What follows are the calculated layer spacing, band gap and mean nearest-neighbour distance of 14 sheets that contain tungsten. The method was r2SCAN+rVV10, and the program was VASP.

```
crystal                        form  layer spacing (Å)  band gap (eV)  mean nearest-neighbour distance (Å)
TaW3S8                     2 layers               6.14            0.0                                 2.41
WS2       parallel, S over a hollow               6.28            1.5                                 2.41
NbWMoS6                    2 layers               6.09            0.0                                 2.41
NbWS4                      2 layers               6.15            0.0                                 2.42
TaWS4                      2 layers               6.16            0.0                                 2.43
TaWSeS3                    2 layers               6.40            0.0                                 2.44
WMoSe2S2                   2 layers               6.43            0.9                                 2.45
W2TeS3                     2 layers               6.67            0.7                                 2.45
WSeS                       3 layers               6.42            0.4                                 2.45
NbWSe2S2                   2 layers               6.29            0.0                                 2.46
WSe2                       2 layers               6.62            1.6                                 2.53
W2Te3S                     2 layers               7.20            1.1                                 2.56
WMoTe3Se                   2 layers               7.14            1.2                                 2.63
WTe2                       2 layers               7.13            1.1                                 2.72
```

W2Te3S has the largest layer spacing in the table. The smallest belongs to NbWMoS6. As a rule, the mean nearest-neighbour distance is larger where the layer spacing is larger. WS2 and NbWS4 go against this tendency. WS2 has the larger layer spacing, 6.28 Å against 6.15 Å. Yet its mean nearest-neighbour distance is smaller, 2.41 Å against 2.42 Å. On average, the layer spacing is 7.04 Å for the 4 crystals that contain tellurium. For the rest, it is 6.30 Å.